Computed minimum direct gap and minimum optical phonon frequency of crystals of four elements

For 6 crystals of four elements, the minimum direct gap and minimum optical phonon frequency given here were computed at the HSEsol level using the unnamed code. The mean atomic mass column follows from the formula of each crystal and is included for reference.

\begin{tabular}{lrrrr}
\hline
crystal & structure & minimum direct gap (eV) & min. optical phonon at Γ (cm⁻¹) & mean atomic mass (u) \\
\hline
NaGa2AgTe4 & I-4 & 1.6 & 27.0 & 97.59 \\
LiAl2AgTe4 & I-4 & 2.8 & 41.5 & 84.90 \\
LiAl2AgSe4 & I-4 & 3.2 & 49.8 & 60.58 \\
LiGaSeS & I2\_12\_12\_1 & 3.7 & 88.8 & 46.92 \\
LiAl2AgS4 & I-4 & 4.1 & 70.3 & 37.13 \\
CuBC4N4 & P-43m & 5.0 & 87.5 & 17.84 \\
\hline
\end{tabular}

The crystal ranked first by minimum direct gap is ranked last by mean atomic mass, and this reversal holds for every entry. The largest minimum direct gap in the table belongs to CuBC4N4 (5.0 eV), and the smallest to NaGa2AgTe4 (1.6 eV).